Table of calculated density of states near the Fermi level and mean nearest-neighbour distance: films that contain copper

This memo collects calculated density of states near the Fermi level and mean nearest-neighbour distance for 14 films that contain copper. The calculations were run with PBE in VASP.

```
crystal          crystal structure                     film  DOS within 0.2 eV of the Fermi level (states/eV per atom)  mean nearest-neighbour distance (Å)
CuAuSn2(10-10)               P-3m1                    3.7 Å                                                        0.6                               2.6616
AlCoCu(11-20)                 P3m1                    5.3 Å                                                        0.9                               2.4048
Cu2As(001)                  P4/nmm                   11.9 Å                                                        0.4                               2.5440
Cu5W(10-10)                 P6_322                    3.9 Å                                                        0.6                               2.4738
Al2CoCuRu2(100)               Cmmm                    4.1 Å                                                        1.1                               2.5006
NiCuTe2(10-10)                   –   7 Å, Te at the surface                                                        0.9                               2.5884
CuAuSb2(10-10)               P-3m1                    3.8 Å                                                        0.3                               2.6670
CuRh(11-20)                WC type                    5.3 Å                                                        1.3                               2.5539
NiCu4(001)                       –  11 Å, Cu at the surface                                                        0.5                               2.4932
Al3NiCu(11-20)                P3m1                    4.1 Å                                                        0.5                               2.4500
CuSe(10-10)              NiAs type                   10.1 Å                                                        0.8                               2.5480
Cu3AuSn4(10-10)              P-3m1                    7.4 Å                                                        0.6                               2.6176
FeCu(111)                        –   8 Å, Fe at the surface                                                        1.0                               2.5216
SrCuO2(001)                   Cmcm                    6.0 Å                                                        0.7                               2.0479
```

At the upper end of the mean nearest-neighbour distance values is CuAuSb2(10-10), with 2.6670 Å. At the lower end is SrCuO2(001), with 2.0479 Å. No consistent pattern links the mean nearest-neighbour distance to the density of states near the Fermi level here. Two crystals with nearly equal mean nearest-neighbour distance are CuRh(11-20) (2.5539 Å) and CuSe(10-10) (2.5480 Å). Their density of states near the Fermi level still differs clearly: 1.3 states/eV per atom for CuRh(11-20), 0.8 states/eV per atom for CuSe(10-10).